**A survey of point defects in crystals that contain zinc by calculated defect formation energy, maximum gap near the Fermi level and maximum shift of a host atom**

The table below collects the calculated defect formation energy, maximum gap near the Fermi level and maximum shift of a host atom of 21 point defects in crystals that contain zinc, obtained with PBEsol in the unnamed code.

```
crystal        crystal structure                                                                               defect  defect formation energy (eV)  max. gap near the Fermi level (eV)  max. shift of a host atom (Å)
Ba2ZnAsN                  P2_1/m                                                    As interstitial, cell of 31 atoms                           1.4                                0.63                           1.71
Zn3Cd3Te4Se2                P3m1                                 Se vacancy (next to 3 Cd and 1 Zn), cell of 35 atoms                           2.8                                0.39                           0.79
Zn2CdHg3Se3S3               P31m                                  S vacancy (next to 1 Cd and 3 Hg), cell of 35 atoms                           1.7                                0.81                           0.70
Zn6Se5S                     P3m1                                           Se vacancy (site 2 of 5), cell of 35 atoms                           3.6                                1.41                           0.64
Mg3Zn3SeS5                  P3m1                                                         Se vacancy, cell of 47 atoms                           3.5                                1.48                           0.60
ZnS                          R3m                                            S vacancy (site 5 of 5), cell of 29 atoms                           2.1                                2.05                           0.52
K4ZnP2                      R-3m   K vacancy (10-fold site), +1% biaxial strain in the (0001) plane, cell of 27 atoms                           1.8                                0.95                           0.41
MgZnSiO4                    Imma                                                  Si-on-Mg antisite, cell of 28 atoms                           4.6                                1.44                           0.37
ZnGa2O4                   spinel                                                          O vacancy, cell of 27 atoms                           4.9                                1.19                           0.33
CaZnO2                      P3m1                                    Zn-on-Ca antisite (site 1 of 3), cell of 36 atoms                           2.6                                1.41                           0.26
Mg5ZnO6                       Cm                                           Mg vacancy (site 4 of 5), cell of 35 atoms                           8.2                                2.73                           0.23
ScZn3AlO6                    R3m                                    Al-on-Zn antisite (site 2 of 3), cell of 33 atoms                          −2.2                                2.05                           0.22
MgZnO2                      R-3m                                                          O vacancy, cell of 51 atoms                           5.1                                1.84                           0.20
ZnCu2GeS4                  I-42m                                                         Ge vacancy, cell of 31 atoms                           3.3                                0.34                           0.18
InGaZnO4                    Imma                                                  In-on-Ga antisite, cell of 28 atoms                           1.0                                1.64                           0.16
ZnCd3S4                    P-42m           Zn interstitial, −0.5% biaxial strain in the (001) plane, cell of 33 atoms                           2.1                                0.93                           0.16
Mg3Zn2S5                  I4/mmm                                  S vacancy (next to 5 Mg and 1 Zn), cell of 49 atoms                           3.3                                0.40                           0.15
Zn3HgS4                    P-4m2  Zn vacancy (site 1 of 2), +1.2% biaxial strain in the (001) plane, cell of 31 atoms                           3.8                                1.14                           0.12
KLaZnH6                     P3m1                                            H vacancy (site 2 of 2), cell of 53 atoms                           1.1                                1.11                           0.09
Mg2ZnO3                    P-3m1                                                  Mg-on-Zn antisite, cell of 48 atoms                          −2.8                                3.08                           0.02
Mg3Zn2O5                    R-3m                                           O vacancy (next to 6 Mg), cell of 39 atoms                           6.7                                0.91                           0.02
```

Judging from this table, the maximum gap near the Fermi level says little about the maximum shift of a host atom. Here the defects carry no charge, and their energies assume exchange of atoms with the pure elements.